**Calculated minimum direct gap, ionisation energy and electron affinity of films with (11-20) faces**

The table lists the minimum direct gap, ionisation energy and electron affinity of 9 films with (11-20) faces, calculated with LDA in Quantum ESPRESSO. All structures were first relaxed with r2SCAN.

```
crystal,crystal structure,film,minimum direct gap (eV),ionisation energy (eV),electron affinity (eV)
AlInSbP(11-20),R3m,10.7 Å,0.73,5.2,4.479
GaHgSbTe(11-20),R3m,4.4 Å,1.44,5.3,4.157
Zn2BeS3(11-20),P3m1,7.3 Å,2.84,6.4,3.576
SiSn(11-20),wurtzite,"8.5 Å, H-capped",1.65,4.9,3.485
CaCuP(11-20),P6_3/mmc,8.0 Å,0.69,3.9,3.201
MgScGaO4(11-20),R3m,4.9 Å,3.04,5.9,2.910
KBrO3(11-20),R3m,17.8 Å,3.89,6.7,2.793
Ca2BrN(11-20),R-3m,5.5 Å,0.58,3.2,2.735
Cs2O(11-20),R-3m,12.4 Å,0.80,2.5,1.745
```

- In most cases, the crystal with the larger minimum direct gap also has the higher ionisation energy.
- An exception: the minimum direct gap of Cs2O(11-20) is larger than that of CaCuP(11-20) (0.80 eV against 0.69 eV), but its ionisation energy is lower (2.5 eV against 3.9 eV).
- The largest minimum direct gap belongs to KBrO3(11-20), at 3.89 eV. The smallest belongs to Ca2BrN(11-20), at 0.58 eV.
- For the 3 crystals that contain oxygen, the minimum direct gap averages 2.58 eV. For the remaining crystals it averages 1.32 eV.